### Table of lattice parameter c and mean nearest-neighbour distance for crystals of space group I4/mcm that contain tellurium

For 10 crystals of space group I4/mcm that contain tellurium, the lattice parameter c and mean nearest-neighbour distance below were calculated with MACE-MPA-0 using MACE. The formula, not the calculation, gives the mean atomic mass.

```
crystal  c (Å)  mean nearest-neighbour distance (Å)  mean atomic mass (u)
NaAlTe2  6.904                                2.865                    76
NaScTe2  7.381                                2.991                    81
AlGaTe2  6.706                                2.830                    88
NaInTe2  7.323                                3.039                    98
GaTe     6.808                                2.857                    99
GaInTe2  6.902                                2.874                   110
InTe     7.303                                3.057                   121
GaTlTe2  6.987                                2.885                   132
InTlTe2  7.352                                3.063                   144
CdPbTe2  7.568                                3.046                   144
```

A larger lattice parameter c tends to go with a larger mean nearest-neighbour distance. NaScTe2 and InTe run against the tendency. NaScTe2 has the larger lattice parameter c, 7.381 Å against 7.303 Å, yet the smaller mean nearest-neighbour distance, 2.991 Å against 3.057 Å. Likewise, the lattice parameter c of CdPbTe2 is larger than that of InTlTe2 (7.568 Å against 7.352 Å), while its mean nearest-neighbour distance is smaller (3.046 Å against 3.063 Å). InTlTe2 has the largest mean nearest-neighbour distance in the table (3.063 Å), AlGaTe2 the smallest mean nearest-neighbour distance (2.830 Å).